Calculations with SevenNet-l3i5 in SevenNet supply the minimum optical phonon frequency, bulk modulus, formation energy and shear modulus of the 21 crystals that contain platinum shown below.

| crystal | structure | min. optical phonon at Γ (cm⁻¹) | bulk modulus (GPa) | formation energy (eV/atom) | shear modulus (GPa) |
|---|---|---|---|---|---|
| PdPt5 | P-6m2 | 33.0 | 214.8 | 0.0142 | 59 |
| Al3NiPtRh | P4mm | 55.7 | 183.3 | −0.9154 | 30 |
| Ni3PtSi2Ge2 | Pm | 83.9 | 147.3 | −0.4657 | 43 |
| CoCu3Pt3 | Imm2 | 34.3 | 205.4 | −0.0202 | 37 |
| CoPt3Ge4 | Pm | 43.2 | 140.7 | −0.4148 | 29 |
| PdPtSi | Pm | 43.9 | 187.5 | −0.6714 | 27 |
| Co2PtIr | I-4m2 | 108.8 | 269.9 | −0.0421 | 81 |
| PdPtSi | half-Heusler | 151.7 | 205.7 | −0.7247 | 37 |
| CoNi2Pt | P2/m | 68.6 | 228.2 | −0.0023 | 81 |
| CoPtSi2 | P2_1/m | 73.5 | 176.8 | −0.6326 | 50 |
| MnPtSb | half-Heusler | 114.5 | 107.9 | −0.3953 | 21 |
| Ni9PdPt2 | P4/mmm | 73.0 | 197.1 | −0.0539 | 70 |
| Cu5AgPt2 | Cmmm | 68.2 | 163.1 | −0.1135 | 56 |
| FeCo2Pt | Cm | 38.6 | 193.9 | −0.0753 | 62 |
| BaPt2Se3 | P4_12_12 | 19.5 | 45.9 | −0.8993 | 6 |
| CoNiCuPt | Pmmm | 99.3 | 208.3 | −0.0688 | 74 |
| Pd2PtRuSi4 | Pm | 62.1 | 170.8 | −0.6071 | 45 |
| Co3PtSiGe3 | Pm | 85.7 | 156.7 | −0.3495 | 36 |
| Al8Cu2PtRu | C2 | 62.6 | 113.4 | −0.4658 | 21 |
| PdPtTe4 | P2_1/c | 35.2 | 80.8 | −0.3142 | 14 |
| FeNi6Pt | P4/mmm | 105.2 | 223.0 | −0.0854 | 81 |

The shear modulus generally increases with the bulk modulus. Where the bulk modulus is higher, the shear modulus is for the most part higher too. An exception is found in PdPtSi (Pm) and Ni3PtSi2Ge2. The bulk modulus of PdPtSi (Pm) is higher (187.5 GPa against 147.3 GPa), but its shear modulus, at 27 GPa, is lower than that of Ni3PtSi2Ge2, at 43 GPa. An additional case of this kind is given by CoCu3Pt3 and Cu5AgPt2, for which the higher bulk modulus belongs to CoCu3Pt3 (205.4 GPa, compared with 163.1 GPa for Cu5AgPt2), whereas the shear modulus of CoCu3Pt3 is lower (37 GPa, compared with 56 GPa). A similar bulk modulus, 205.7 GPa for PdPtSi (half-Heusler) and 208.3 GPa for CoNiCuPt, is accompanied here by a distinct difference in shear modulus, 37 GPa as compared with 74 GPa. The highest bulk modulus in the table belongs to Co2PtIr (269.9 GPa). The lowest is that of BaPt2Se3 (45.9 GPa).